# Table of density and volume per atom for crystals of space group P4/mmm

The table covers 16 crystals of space group P4/mmm. Their density and volume per atom were not measured but calculated, using r2SCAN as implemented in the unnamed code. The mean atomic mass in the table was not a result of the calculations but followed from the formula.

```
crystal	density (g/cm³)	mean atomic mass (u)	volume per atom (Å³)
In6Pt	8.6	126.29	24.491
Cs2AuPI6	5.3	125.52	39.142
Ga5Sb4As	6.8	91.06	22.271
Sc3AuRu2	8.6	89.00	17.208
Sn2AsP	6.3	85.83	22.614
ZrHfCN	10.0	73.93	12.300
SrTiBi2O6	6.8	64.94	15.805
Ba2ZrHfO6	7.2	64.04	14.723
LuTi2BiO6	8.0	57.57	11.891
Ni5SiAs	8.1	56.64	11.571
TiCdCo6C2	8.5	53.79	10.549
Zr3NbN4	7.5	52.83	11.735
Ti5Ni3	6.1	51.93	14.240
LiTi2BiO6	5.9	40.76	11.487
V2NO	6.2	32.97	8.799
NaLiH2	1.2	7.99	11.225
```

The volume per atom ranged from 8.799 Å³ for V2NO to 39.142 Å³ for Cs2AuPI6. Where the mean atomic mass was higher, the volume per atom was mostly larger too.

Not every pair followed it. Ni5SiAs had a higher mean atomic mass than Ti5Ni3 (56.64 u against 51.93 u), but a volume per atom of 11.571 Å³, which was smaller than the 14.240 Å³ of Ti5Ni3. With almost equal mean atomic masses, 126.29 u for In6Pt and 125.52 u for Cs2AuPI6, the two crystals still differed clearly in volume per atom: 24.491 Å³ against 39.142 Å³.